Calculated elastic constant C44, density and maximum zone-centre phonon frequency without LO shift of crystals that contain nitrogen

This section records the elastic constant C44, density and maximum zone-centre phonon frequency without LO shift calculated for 9 crystals that contain nitrogen. All values came from PET-OMAD-S calculations carried out in UPET 0.3.1.

| crystal | structure | C44 (GPa) | density (g/cm³) | max. phonon at Γ, no LO shift (cm⁻¹) |
|---|---|---|---|---|
| CsN3 | P4/mmm | 0.2 | 3.319 | 2108.1 |
| CdCN2 | I-42d | 12.5 | 3.822 | 2067.8 |
| Ni3N4 | Fd-3m | 63.9 | 6.307 | 699.5 |
| V6PN2 | P312 | 130.5 | 5.852 | 654.0 |
| Sc3GaIn3N7 | R3m | 102.6 | 6.667 | 635.6 |
| ScInN2 | P-3m1 | 102.9 | 6.579 | 629.7 |
| TiMoN2 | P4/mmm | 77.3 | 7.453 | 563.1 |
| YInN2 | R-3m | 72.0 | 7.203 | 547.1 |
| YInN2 | P4/mmm | 95.5 | 7.095 | 467.2 |

A lower density was usually found in the crystals whose maximum zone-centre phonon frequency without LO shift was higher. One exception was TiMoN2, whose maximum zone-centre phonon frequency without LO shift of 563.1 cm⁻¹ was higher than the 467.2 cm⁻¹ of YInN2 (P4/mmm), while its density, 7.453 g/cm³, was higher than that of YInN2 (P4/mmm), 7.095 g/cm³.

No crystal in the table exceeded CsN3 in maximum zone-centre phonon frequency without LO shift (2108.1 cm⁻¹), and none fell below YInN2 (P4/mmm) (467.2 cm⁻¹). The 4 crystals that contain indium had a mean maximum zone-centre phonon frequency without LO shift of 569.9 cm⁻¹, compared with 1218.5 cm⁻¹ for the others.